The table covers 19 films with (11-20) faces. For each one it lists the surface energy and mean nearest-neighbour distance, as calculated in MACE with MACE-MPA-0.

| crystal | crystal structure | film | surface energy (J/m²) | mean nearest-neighbour distance (Å) |
|---|---|---|---|---|
| PtSn(11-20) | NiAs type | 4.1 Å | 0.768 | 2.7012 |
| Al2AsP(11-20) | R3m | 11.8 Å | 0.708 | 2.3719 |
| AlGaO3(11-20) | R3c | 7.4 Å | 1.538 | 1.8525 |
| CoPtSeO(11-20) | R3m | 6.3 Å | 0.215 | 2.0746 |
| LiCuSn2(11-20) | P-3m1 | 6.4 Å | 0.570 | 2.6283 |
| TaP(11-20) | WC type | 13.1 Å | 2.012 | 2.5074 |
| PdPtBiSb(11-20) | P3m1 | 6.3 Å | 0.663 | 2.6973 |
| TiAl(11-20) | WC type | 7.1 Å | 1.550 | 2.7525 |
| AlInCu2O4(11-20) | P-3m1 | 7.7 Å | 0.707 | 1.8921 |
| ThPb(11-20) | R-3m | 8.7 Å | 0.845 | 3.3785 |
| ZnBeO2(11-20) | P3m1 | 5.9 Å | 0.594 | 1.6523 |
| Sn3Te2Se(11-20) | P-3m1 | 6.5 Å | 0.387 | 3.0269 |
| Sr2N(11-20) | R-3m | 9.5 Å | 0.591 | 2.4303 |
| CdGeN2(11-20) | P3m1 | 4.9 Å | 0.842 | 1.9192 |
| ScAgS2(11-20) | R3m | 5.6 Å | 0.545 | 2.4489 |
| FePd(11-20) | R-3m | 4.0 Å | 1.648 | 2.5397 |
| Cs4CdAsP(11-20) | R3m | 6.2 Å | 0.097 | 3.0926 |
| ZnHgSeS(11-20) | R3m | 4.1 Å | 0.169 | 2.3902 |
| ScNb(11-20) | WC type | 7.7 Å | 1.326 | 2.8675 |

The highest surface energy in the table belongs to TaP(11-20), at 2.012 J/m², and the lowest to Cs4CdAsP(11-20), at 0.097 J/m². In this table there is no clear relation between mean nearest-neighbour distance and surface energy. The 3 crystals that contain selenium have a mean surface energy of 0.257 J/m². For the others the mean is 0.938 J/m².